For this exercise we took 8 films with (10-10) faces and calculated their ionisation energy and band gap with HSE06, using the unnamed plane-wave code. The results are in the table. All structures had been relaxed with r2SCAN before we ran the calculations described here.

```
crystal	crystal structure	film	ionisation energy (eV)	band gap (eV)
ThNa2F6(10-10)	P-62m	20.7 Å	9.39	8.56
Sc2InN3(10-10)	P-3m1	8.4 Å	4.01	0.79
AlP(10-10)	wurtzite	16.7 Å	6.15	2.53
Ge(10-10)	P6_3/mmc	13.9 Å, H-capped	4.58	1.24
In6SbAs2P3(10-10)	P31m	6.5 Å	5.54	1.51
MoBiF6(10-10)	R-3	4.9 Å	6.34	3.16
CdCN2(10-10)	R-3m	6.1 Å	5.89	1.61
GaIn5N6(10-10)	P31m	15.6 Å	5.68	1.18
```

When we sorted the crystals by ionisation energy, the band gap mostly rose along with it: where the ionisation energy was higher, the band gap was usually larger too. The trend breaks for GaIn5N6(10-10) and Ge(10-10). Although the ionisation energy of GaIn5N6(10-10) is higher (5.68 eV, compared with 4.58 eV for Ge(10-10)), the band gap of GaIn5N6(10-10) is smaller (1.18 eV, compared with 1.24 eV).